For 11 point defects in crystals that contain nitrogen, the change in volume per atom and distance to the site's neighbours were obtained from PET-MAD-S 1.6 calculations carried out in UPET 0.3.1, and the results are compiled below.

```
crystal    crystal structure                      defect  change in volume (%)  mean distance to neighbours (Å)
AlGa5N6                 P3m1                     16.7% O                  1.70                             2.01
TaNbN2                 P-6m2                       25% V                 −2.09                             2.17
TaNb2N3                   Cm                       25% W                 −0.87                             2.20
Ta4NbN5                 Amm2                       10% O                  0.03                             2.24
HfTiCN                   R3m                    12.5% Zr                  0.18                             2.25
Hf5TiN6               P4/mmm                      20% Zr                  0.74                             2.28
NbN                NiAs type   F-doped, cell of 36 atoms                  0.86                             2.32
Nb2W3C2N3              P-6m2   P-doped, cell of 40 atoms                  2.05                             2.34
TaN                  WC type  Se-doped, cell of 36 atoms                  4.12                             2.41
YSc2N3                  P2/m                    8.33% Ge                  6.13                             2.55
Sc4AlN5                 Immm                      10% Ge                 12.86                             2.56
```

As a general tendency, crystals whose change in volume per atom is larger also have a larger distance to the site's neighbours. An exception is provided by AlGa5N6 with 16.7% O and Ta4NbN5 with 10% O: AlGa5N6 with 16.7% O has the larger change in volume per atom (1.70 % against 0.03 %), yet its distance to the site's neighbours is smaller (2.01 Å against 2.24 Å). The largest distance to the site's neighbours is found for Sc4AlN5 with 10% Ge (2.56 Å), the smallest for AlGa5N6 with 16.7% O (2.01 Å).